## Debye temperature, lattice thermal conductivity at 300 K and Poisson's ratio for a set of crystals that contain sulfur

Calculations with PET-MAD-S 1.6 in UPET provided the Debye temperature, lattice thermal conductivity at 300 K and Poisson's ratio of the 6 crystals that contain sulfur in the table.

```
crystal,elastic Debye temperature (K),lattice thermal conductivity at 300 K (W/(m K)),Poisson's ratio
Cd2HgSeS2 (I-4m2),171.58,1.20,0.382
MgCdSeS (Pmm2),239.34,9.58,0.350
Zn3Cd3Se2S4 (P3m1),245.29,6.99,0.345
Zn5Cd2S7 (R3m),295.37,8.54,0.333
Mg2Zn3SeS4 (I-4m2),331.00,14.51,0.320
CuGeAsS (R3m),320.27,9.98,0.286
```

A higher Poisson's ratio is mostly accompanied by a lower Debye temperature in this table. Although the Poisson's ratio of Mg2Zn3SeS4 (0.320) is higher than that of CuGeAsS (0.286), the Debye temperature of Mg2Zn3SeS4 (331.00 K) is higher than that of CuGeAsS (320.27 K). Of the crystals in the table, Cd2HgSeS2 has the highest Poisson's ratio (0.382) and CuGeAsS the lowest Poisson's ratio (0.286).